**Results for films with (100) faces: surface energy and work function**

The table lists the surface energy and work function of 9 films with (100) faces, calculated with optB88-vdW in SIESTA.

| crystal | crystal structure | film | surface energy (J/m²) | work function (eV) |
|---|---|---|---|---|
| SnSb(100) | I-4m2 | 6.1 Å | 0.39 | 3.985 |
| IrTe2(100) | C2/m | 10.1 Å | 0.78 | 4.896 |
| CuAgO(100) | P4_322 | 8.8 Å | 0.98 | 5.556 |
| InAg3(100) | I4/mmm | 8.4 Å | 1.02 | 4.218 |
| CdAg2(100) | Immm | 9.1 Å | 1.09 | 4.064 |
| TiMoSi2(100) | P2_1/m | 9.7 Å | 1.75 | 4.000 |
| Ni2SiGe(100) | Pmn2_1 | 10.2 Å | 1.79 | 4.633 |
| TiVNiGe(100) | Pmn2_1 | 4.2 Å | 1.82 | 4.518 |
| NiSi(100) | Pnma | 10.3 Å | 2.31 | 4.788 |

- At 2.31 J/m², NiSi(100) showed the highest surface energy of the table. SnSb(100) showed the lowest surface energy, at 0.39 J/m².
- No clear relation between surface energy and work function was seen in this table.
- The 3 crystals that contain nickel had a mean surface energy of 1.97 J/m², the others one of 1.00 J/m².